**Crystals that contain gallium: band gaps**

The table lists the band gaps of 15 crystals that contain gallium, calculated with HSE06 in VASP. Before these calculations, the crystal structures were relaxed with PBEsol. The formula alone fixes the mean atomic mass, so this column does not depend on the calculations.

```
crystal	structure	band gap (eV)	mean atomic mass (u)
ScAl4GaN6	Cm	4.8	25.55
Sc2AlGaN4	Imm2	1.9	30.33
NbGaF8	Cmmm	5.4	31.46
AlGaCu2O4	P2/m	3.0	35.97
Al2GaP3	Cm	2.3	36.10
LuAlGa2O6	R3	5.0	43.74
AlGaAsN	Pmm2	0.0	46.41
GaInO2	P6_3/mmc	0.0	54.14
Al4Ga2Sb3P3	Pm	1.1	58.80
Ga2BAs3	P3m1	0.8	62.50
TiGa12	Im-3	0.0	68.04
Al2Ga3InSb3As3	P1	0.7	80.67
GaIn4As4P	I-4m2	0.7	85.97
Al2GaInTe4	I222	0.0	93.61
GaInSb2	Ima2	0.4	107.02
```

The 5 crystals that contain indium have a mean band gap of 0.4 eV, the others a mean of 2.4 eV. In most cases, a crystal with a larger band gap shows a lower mean atomic mass. LuAlGa2O6 runs against this tendency: its band gap is larger than that of Sc2AlGaN4 (5.0 eV against 1.9 eV), yet its mean atomic mass is higher (43.74 u against 30.33 u).